# Computed values of energy above the bulk and density of states near the Fermi level for sheets that contain tin

The 17 sheets that contain tin in the table below are compared by their energy above the bulk and density of states near the Fermi level, which were computed with VASP at the PBE+D3(BJ) level.

| crystal | form | energy above the bulk (J/m²) | DOS within 0.2 eV of the Fermi level (states/eV per atom) |
|---|---|---|---|
| Sn3TeSe3S2 | 2 layers | 0.35 | 0.10 |
| TiSn2Se2S4 | single layer | 0.38 | 0.16 |
| TaSn2Se3S3 | single layer | 0.38 | 0.20 |
| TaSn2SeS5 | single layer | 0.34 | 0.21 |
| NbSn2Se6 | 2 layers | 0.40 | 0.22 |
| NbSn2Se2S4 | 2 layers | 0.38 | 0.22 |
| TiSn2Se5S | single layer | 0.40 | 0.23 |
| ZrTiSn2Se8 | 2 layers | 0.42 | 0.24 |
| Nb2SnS6 | 2 layers | 0.54 | 0.24 |
| ZrTaSnS6 | single layer | 0.41 | 0.24 |
| SnTeS | single layer | 0.37 | 0.30 |
| SnTeSe | 2 layers | 0.46 | 0.31 |
| CdSnS3 | single layer | 0.48 | 0.34 |
| CdGe2SnTe2 | 2 layers | 0.66 | 0.35 |
| CuSnO2 | 4 layers | 0.40 | 0.35 |
| MoSnSe2S2 | single layer | 0.50 | 0.37 |
| NbWSn2S8 | 2 layers | 0.45 | 0.38 |

- The two ends of the range of energy above the bulk are CdGe2SnTe2, with the highest energy above the bulk of 0.66 J/m², and TaSn2SeS5, with the lowest energy above the bulk of 0.34 J/m².
- Crystals with a higher density of states near the Fermi level tend to have a higher energy above the bulk as well, although this is a general tendency and not a strict rule.
- When CuSnO2 and Nb2SnS6 are compared, the tendency is reversed: CuSnO2 has the higher density of states near the Fermi level, 0.35 states/eV per atom against 0.24 states/eV per atom, yet its energy above the bulk is lower, 0.40 J/m² against 0.54 J/m².
- A mean energy above the bulk of 0.40 J/m² is found for the 10 crystals that contain selenium, against 0.47 J/m² for all the others.